Table of maximum gap near the Fermi level and maximum atomic spin moment for point defects in crystals that contain aluminium

The data cover 8 point defects in crystals that contain aluminium. For each one the table gives the maximum gap near the Fermi level and maximum atomic spin moment. We calculated them with optB86b-vdW, using VASP 6.6.1. Before these calculations, all structures had been relaxed with PBEsol.

| crystal | crystal structure | defect | max. gap near the Fermi level (eV) | max. spin moment of an atom (μB) |
|---|---|---|---|---|
| Al3B5N8 | Cm | S-doped, cell of 32 atoms | 0.7 | 0.2 |
| Al5BN6 | R3 | B interstitial, cell of 49 atoms | 1.5 | 0.3 |
| AlGa2N3 | Imm2 | Al vacancy, cell of 29 atoms | 1.7 | 0.4 |
| LaAlO3 | R-3c | W-doped, cell of 40 atoms | 2.5 | 2.2 |
| YAl3O6 | R3 | Y vacancy, cell of 39 atoms | 4.9 | 0.4 |
| Al2Ga2GeO8 | Cm | Ga vacancy (4-fold site), cell of 25 atoms | 2.9 | 0.6 |
| Al3GaO6 | Cm | Pb-doped, cell of 30 atoms | 2.0 | 0.3 |
| Na3AlP2 | Ibam | Al vacancy, cell of 23 atoms | 1.1 | 0.3 |

As a rule of thumb, a larger maximum atomic spin moment comes with a larger maximum gap near the Fermi level in this table. Some crystals do not follow it. Compare W-doped LaAlO3 and the Y vacancy in YAl3O6. W-doped LaAlO3 has the larger maximum atomic spin moment, 2.2 μB against 0.4 μB. But its maximum gap near the Fermi level is smaller, 2.5 eV against 4.9 eV.